The table lists the maximum atomic spin moment and work function of 9 films with (100) faces, as calculated with RPBE in SIESTA. The crystal structures had been relaxed beforehand with PBEsol.

| crystal | crystal structure | film | max. spin moment of an atom (μB) | work function (eV) |
|---|---|---|---|---|
| NbVO4(100) | I-4m2 | 3.9 Å | 1.48 | 4.393 |
| Ni4Pt(100) | C2/m | 10.8 Å | 0.78 | 4.439 |
| TiNbO4(100) | I-4m2 | 5.9 Å | 0.22 | 3.443 |
| Mn2Fe2Co(100) | C2/m | 11.5 Å | 3.35 | 3.513 |
| Mn2FeSn(100) | Ama2 | 6.3 Å | 3.56 | 4.024 |
| CoNiRu(100) | P2_1/m | 8.7 Å | 1.54 | 4.255 |
| Mn2Sb(100) | P4/nmm | 7.7 Å | 3.59 | 3.925 |
| Sr2NbRuO6(100) | I4/m | 11.1 Å | 0.86 | 3.546 |
| VO2(100) | P4_2/mnm | 4.5 Å | 1.04 | 5.244 |

No clear relation between the maximum atomic spin moment and the work function is seen in this table. Of the listed crystals, VO2(100) has the largest work function, at 5.244 eV, and TiNbO4(100) the smallest, at 3.443 eV.